### A table of crystals that contain indium with their mean nearest-neighbour distance, formation energy and density

Here are 9 crystals that contain indium together with their mean nearest-neighbour distance, formation energy and density. These values are calculated, not measured: the method is PET-OMAD-S, and the program is UPET 0.3.1. Note the difference in kind here: the mean atomic mass comes from the formula alone, not from the calculations.

```
crystal       structure  mean nearest-neighbour distance (Å)  formation energy (eV/atom)  density (g/cm³)  mean atomic mass (u)
AlGa2In3N6         P31m                                1.971                       -0.38            6.209                    50
In2PN                Cm                                2.275                        0.03            5.693                    69
AlIn3As2N2           Pm                                2.186                       -0.18            6.046                    69
Al2GaInSbAs3         Cm                                2.500                       -0.26            4.745                    73
InTlTeS4            I-4                                2.537                       -0.22            5.242                    82
Al2In3Sb3As2       Imm2                                2.642                       -0.15            5.129                    91
In2SbP             Pmm2                                2.649                       -0.10            5.343                    96
In4CuAg            I422                                2.817                       -0.02            8.515                   105
InSn               C2/m                                3.315                       -0.01            7.469                   117
```

Reading down the mean nearest-neighbour distance column, InSn has the largest value at 3.315 Å, and AlGa2In3N6 has the smallest at 1.971 Å. In most rows, the mean nearest-neighbour distance is larger when the mean atomic mass is higher. This is a tendency rather than a strict rule.